We calculated the maximum atomic spin moments for 11 crystals that contain iron, using WC in GPAW, and collected the results in the table that follows. The crystal structures were relaxed beforehand with PBEsol, and these calculations start from those structures. The mean atomic mass is just the formula worked out, not something the calculations produce.

| crystal | structure | max. spin moment of an atom (μB) | mean atomic mass (u) |
|---|---|---|---|
| FeCo5 | P-62m | 2.35 | 58.42 |
| Fe3C | Pnma | 1.81 | 44.89 |
| Fe2CoCu | Pmmm | 2.36 | 58.54 |
| LaFeO3 | R-3c | 2.48 | 48.55 |
| FeCoB2 | Pmc2_1 | 0.98 | 34.10 |
| FeNiB | Ima2 | 1.78 | 41.78 |
| GaFe2 | P6/mmm | 1.86 | 60.47 |
| Fe3Ge2Pb | P6/mmm | 1.20 | 86.67 |
| Fe3NiAsP | Pmn2_1 | 1.63 | 55.35 |
| Y2Fe17C3 | R-3m | 2.39 | 52.87 |
| FeGe | P6/mmm | 1.30 | 64.24 |

Knowing the maximum atomic spin moment of a crystal here doesn't tell you much about its mean atomic mass, since the two aren't related in any obvious way.